# Calculated mean nearest-neighbour distance and density for crystals that contain niobium

The table lists mean nearest-neighbour distance and density for 16 crystals that contain niobium. All values were calculated with PBEsol in VASP.

| crystal | structure | mean nearest-neighbour distance (Å) | density (g/cm³) |
|---|---|---|---|
| TiNbO4 | I4_1/a | 1.91 | 5.6 |
| NbInO4 | C2/m | 1.94 | 5.3 |
| NbVMo2O8 | P2/m | 1.96 | 6.0 |
| ZrHf2NbO8 | C222 | 2.04 | 6.8 |
| ZrNbO4 | P2_1/m | 2.05 | 6.4 |
| CsLaNb2O7 | P4/mmm | 2.10 | 5.6 |
| ZrNb4C2N3 | P-6m2 | 2.21 | 7.8 |
| TaNb7C8 | P2/m | 2.22 | 8.8 |
| ZrHfTa2NbC5 | Imm2 | 2.24 | 11.3 |
| TaNb7P8 | Fmm2 | 2.52 | 7.2 |
| TiNbV2Si4 | Pmm2 | 2.55 | 5.3 |
| HfTaNbSi3 | I4mm | 2.56 | 8.6 |
| Nb6SiPb | Pm-3 | 2.59 | 9.4 |
| TaNb2Al2W3 | C2 | 2.59 | 12.6 |
| Nb2NiPt | Pmm2 | 2.72 | 12.2 |
| ScNbRu2 | Heusler | 2.72 | 9.1 |

By mean nearest-neighbour distance, TiNbV2Si4 and HfTaNbSi3 are almost equal, at 2.55 Å and 2.56 Å. By density, they are not, at 5.3 g/cm³ and 8.6 g/cm³. The mean nearest-neighbour distance and the density tend to rise together. Crystals with a larger mean nearest-neighbour distance mostly have a higher density. Compare TiNbV2Si4 with ZrHf2NbO8. The mean nearest-neighbour distance of TiNbV2Si4 is larger, at 2.55 Å against 2.04 Å. The density of TiNbV2Si4 is lower, at 5.3 g/cm³ against 6.8 g/cm³. This breaks the trend.